The following table holds band gap and volume per atom of 12 crystals that contain zinc, as computed with LDA in CP2K. Unlike the other columns, the mean atomic mass is read off the formula rather than computed.

| crystal | band gap (eV) | volume per atom (Å³) | mean atomic mass (u) |
|---|---|---|---|
| MnZnTe2 (P-3m1) | 0.00 | 22.52 | 93.88 |
| TiZnPbS4 (R3m) | 0.00 | 21.25 | 64.10 |
| Zn2SiGeSe6 (R3) | 0.21 | 21.10 | 70.53 |
| Zn7GeO8 (Cm) | 0.26 | 10.22 | 41.14 |
| ZnPbSe2 (P3m1) | 0.30 | 28.01 | 107.63 |
| Zn8SeS6O (F-43m) | 0.47 | 18.07 | 50.65 |
| Zn2SiGeP4 (I-4) | 1.09 | 18.74 | 44.42 |
| Zn6Te5Se (P-4m2) | 1.19 | 26.38 | 92.44 |
| Zn2GaAgS4 (I-42m) | 1.39 | 19.58 | 54.57 |
| Mg2Zn3O5 (I-4m2) | 1.48 | 11.60 | 32.47 |
| Mg3ZnTe4 (Cm) | 1.64 | 31.55 | 81.09 |
| MgZnS2 (P-4m2) | 2.43 | 20.50 | 38.45 |

Among these crystals, Mg3ZnTe4 shows the largest volume per atom (31.55 Å³), while Zn7GeO8 shows the smallest (10.22 Å³). The mean atomic mass and the volume per atom tend to rise together here: a higher mean atomic mass usually comes with a larger volume per atom. Compare Zn8SeS6O with MgZnS2: the mean atomic mass of Zn8SeS6O is higher (50.65 u against 38.45 u), and still its volume per atom is smaller, at 18.07 Å³ against 20.50 Å³.